# Table of Poisson's ratio and shear modulus for crystals that contain niobium

Calculated values of the Poisson's ratio and shear modulus for 15 crystals that contain niobium are collected in the table. The calculations used PBEsol in VASP 6.6.1.

| crystal | Poisson's ratio | shear modulus (GPa) |
|---|---|---|
| ZrNbO4 (P-4m2) | 0.34 | 75 |
| Ti2NbGe6 (C222) | 0.19 | 109 |
| NbV2B6 (R-3m) | 0.19 | 234 |
| NbTeF2 (P4/mmm) | 0.32 | 37 |
| ScNbO4 (Cmmm) | 0.30 | 92 |
| Nb3In (Fm-3m) | 0.47 | 10 |
| Nb6CN2 (P-31m) | 0.30 | 128 |
| Nb2W2CN (P4mm) | 0.27 | 176 |
| TiNbN2 (P-6m2) | 0.24 | 188 |
| LaNbSiGeO8 (I-4m2) | 0.36 | 53 |
| TaNbSi2 (P4/mmm) | 0.33 | 66 |
| Rb2TaNbO6 (Fm-3m) | 0.23 | 127 |
| TiNbB (P3m1) | 0.30 | 67 |
| NbFeCoSi (F-43m) | 0.35 | 79 |
| NbVC2 (P4/mmm) | 0.22 | 217 |

In most cases, a crystal with a higher Poisson's ratio has a lower shear modulus. TiNbN2 goes against this tendency. Its Poisson's ratio is higher than that of Ti2NbGe6 (0.24 against 0.19), yet its shear modulus, 188 GPa, is higher than the 109 GPa of Ti2NbGe6.

Another case to look at is NbFeCoSi compared with NbTeF2. Although NbFeCoSi has the higher Poisson's ratio of the two, at 0.35 against 0.32, its shear modulus is higher: 79 GPa for NbFeCoSi, 37 GPa for NbTeF2. For the shear modulus, the extremes are NbV2B6 at 234 GPa and Nb3In at 10 GPa.